### Table of effective hole mass, energy above the bulk, electron affinity and ionisation energy for sheets that contain selenium

The table lists the effective hole mass, energy above the bulk, electron affinity and ionisation energy of 7 sheets that contain selenium. All values were calculated with PBE+D3(BJ) in Quantum ESPRESSO.

```
crystal	form	hole mass (mₑ)	energy above the bulk (J/m²)	electron affinity (eV)	ionisation energy (eV)
Bi2Sb4Te6Se3	single layer	0.5	0.44	4.284	5.044
Bi2TeSe2	3 layers	0.5	0.44	4.812	5.457
Bi2Sb4Te3Se6	single layer	1.0	0.41	4.633	5.499
Bi2Se3	single layer	0.7	0.41	4.982	5.946
SnSe2	3 layers	1.2	0.38	5.277	5.909
In3Se2S	2 layers	3.0	0.32	4.591	5.770
In8Se5S3	single layer	5.1	0.31	4.364	6.103
```

We can split the table in two. The 4 crystals that contain bismuth average 0.7 mₑ in effective hole mass. The others average 3.1 mₑ. In most cases, a higher energy above the bulk comes with a smaller effective hole mass.